The table below lists the band gaps of 8 crystals of space group Pm, calculated with PBE in GPAW with local orbitals. The geometries are taken from an earlier relaxation carried out with PBEsol. No calculation lies behind the mean atomic mass, which is determined by the composition given in the formula. The calculations leave open whether all of these crystals can be prepared, and some of them exist only as computed structures.

| crystal | band gap (eV) | mean atomic mass (u) |
|---|---|---|
| In2B2AsP3 | 0.00 | 52 |
| ZnGeTe3 | 0.00 | 104 |
| Y2Ti4AgAuO12 | 1.39 | 43 |
| AlGa2InAs4 | 0.27 | 73 |
| MgGeTe3 | 0.19 | 96 |
| Si6GeSn | 0.30 | 45 |
| MgZn3Ge4Te12 | 0.00 | 102 |
| MgZnGe2Te6 | 0.00 | 100 |

- On the whole, the mean atomic mass runs against the band gap. Where the band gap is larger, the mean atomic mass is usually lower.
- Compare MgGeTe3 with In2B2AsP3. The former has the larger band gap, 0.19 eV against 0.00 eV, but its mean atomic mass is higher, 96 u against 52 u.
- The 5 crystals that contain germanium have a mean band gap of 0.10 eV, while the remaining ones average 0.55 eV.